### Computed ionisation energy, minimum direct gap and electron affinity for films that contain cadmium

For 16 films that contain cadmium, the ionisation energy, minimum direct gap and electron affinity were calculated with LDA, using SIESTA, and are collected in the table. The geometries used here were obtained from an earlier relaxation with r2SCAN.

```
crystal             crystal structure    film  ionisation energy (eV)  minimum direct gap (eV)  electron affinity (eV)
CdSb(010)                        Pbca  12.4 Å                   4.611                     0.65                   4.145
BaCd2As2(10-11)                 P-3m1   6.9 Å                   4.268                     0.71                   3.580
Cd2Pb3Se5(010)                   C2/m  12.0 Å                   4.859                     1.00                   3.969
ZnCdO2(010)                        Cm   5.1 Å                   6.069                     1.13                   4.952
ZnCdSeS(010)                   Pmc2_1  14.1 Å                   5.895                     1.40                   4.499
Cd5HgS6(010)                       Cm   6.3 Å                   5.838                     1.62                   4.218
CdHg2Te3(11-20)                  P3m1   4.6 Å                   5.432                     1.74                   3.692
MgZn2Cd2Te5(11-20)                R3m   8.9 Å                   5.507                     1.79                   3.719
Mg2Zn2CdTe5(010)                 Imm2   6.7 Å                   5.570                     1.93                   3.640
ZnCdTe2(11-20)                   P3m1   6.6 Å                   5.675                     2.03                   3.645
CdHgSeS(11-20)                   P3m1   4.2 Å                   6.057                     2.03                   4.024
Cd5Se2S3(100)                   I-4m2   4.2 Å                   6.054                     2.05                   4.004
ZnCd4Te4Se(11-20)                 R3m   4.5 Å                   5.718                     2.15                   3.572
MgCd4Te4S(010)                     Cm   4.6 Å                   5.860                     2.33                   3.530
MgZnCd3Te5(11-20)                 R3m   4.5 Å                   5.660                     2.36                   3.299
CaCd2C3N6(010)                   C2/m  16.0 Å                   5.571                     2.61                   3.046
```

The largest minimum direct gap in the table is found for CaCd2C3N6(010) (2.61 eV), the smallest for CdSb(010) (0.65 eV). Where the minimum direct gap is larger, the electron affinity is usually smaller. One exception is given by CdHgSeS(11-20) and BaCd2As2(10-11), with values of minimum direct gap of 2.03 eV and 0.71 eV and values of electron affinity of 4.024 eV and 3.580 eV. Here the crystal with the larger minimum direct gap, CdHgSeS(11-20), has the larger electron affinity. The 7 crystals that contain tellurium have a mean minimum direct gap of 2.05 eV, against 1.47 eV for the remaining crystals.